The following values of distance to the site's neighbours and change in volume per atom were computed for 7 antimony-doped crystals. All calculations were performed with r2SCAN+rVV10 in the unnamed code.

<table>
<tr><th>crystal</th><th>crystal structure</th><th>defect</th><th>mean distance to neighbours (Å)</th><th>change in volume (%)</th></tr>
<tr><td>Mg2ZnSn5O8</td><td>Pmm2</td><td>Sb-doped, cell of 32 atoms</td><td>2.0721</td><td>2.5</td></tr>
<tr><td>Fe3Ge</td><td>Cu3Au type</td><td>Sb-doped, cell of 32 atoms</td><td>2.6487</td><td>1.9</td></tr>
<tr><td>LiInSe2</td><td>I4_1/amd</td><td>Sb-doped, cell of 32 atoms</td><td>2.9496</td><td>1.6</td></tr>
<tr><td>AlP</td><td>zinc blende</td><td>Sb-doped, cell of 54 atoms</td><td>2.5626</td><td>1.4</td></tr>
<tr><td>Nb</td><td>bcc</td><td>Sb-doped, cell of 54 atoms</td><td>2.9123</td><td>0.2</td></tr>
<tr><td>Bi2Te2S</td><td>R-3m</td><td>Sb-doped, cell of 35 atoms</td><td>2.9827</td><td>−1.1</td></tr>
<tr><td>Sn3O4</td><td>P2_1/c</td><td>Sb-doped, cell of 28 atoms</td><td>2.0229</td><td>−2.3</td></tr>
</table>

The largest distance to the site's neighbours in the table is found for Sb-doped Bi2Te2S, at 2.9827 Å, and the smallest distance to the site's neighbours for Sb-doped Sn3O4, at 2.0229 Å. No clear relation between the distance to the site's neighbours and the change in volume per atom can be seen in this table. Although the distance to the site's neighbours is almost equal for Sb-doped LiInSe2 (2.9496 Å) and Sb-doped Bi2Te2S (2.9827 Å), a clear difference in change in volume per atom is found, 1.6 % compared with −1.1 %.